Computed electron affinity, minimum direct gap and ionisation energy for films that contain fluorine

You'll find 7 films that contain fluorine listed below together with their electron affinity, minimum direct gap and ionisation energy, each calculated with PBEsol+D3(BJ) using GPAW. The crystal structures themselves come from an earlier relaxation with PBEsol.

| crystal | crystal structure | film | electron affinity (eV) | minimum direct gap (eV) | ionisation energy (eV) |
|---|---|---|---|---|---|
| Na2HF(110) | P4/mmm | 9.4 Å | 0.689 | 3.8 | 4.365 |
| Na4H3F(110) | P4/mmm | 11.8 Å | 0.796 | 3.5 | 4.264 |
| Ca2HF3(010) | – | 7 Å, H at the surface | 1.049 | 4.7 | 5.705 |
| CaF2(010) | – | 7 Å, F at the surface | 1.208 | 6.7 | 7.858 |
| Li2BrF(11-20) | – | 8 Å, F at the surface | 1.475 | 4.9 | 6.351 |
| Ca2ClF3(010) | – | 7 Å, Cl at the surface | 2.020 | 6.0 | 8.025 |
| Ca2BrF3(010) | – | 7 Å, Br at the surface | 2.350 | 5.2 | 7.500 |

If you compare two crystals, the one with the larger minimum direct gap usually has the higher ionisation energy as well. Take CaF2(010) and Ca2ClF3(010), which do not fit: the minimum direct gap of CaF2(010) is larger (6.7 eV, against 6.0 eV for Ca2ClF3(010)), whilst its ionisation energy is lower (7.858 eV, against 8.025 eV).

The minimum direct gap is largest for CaF2(010), at 6.7 eV, and smallest for Na4H3F(110), at 3.5 eV. If you take the 3 crystals that contain hydrogen, their mean minimum direct gap comes to 4.0 eV, against 5.7 eV for the remainder.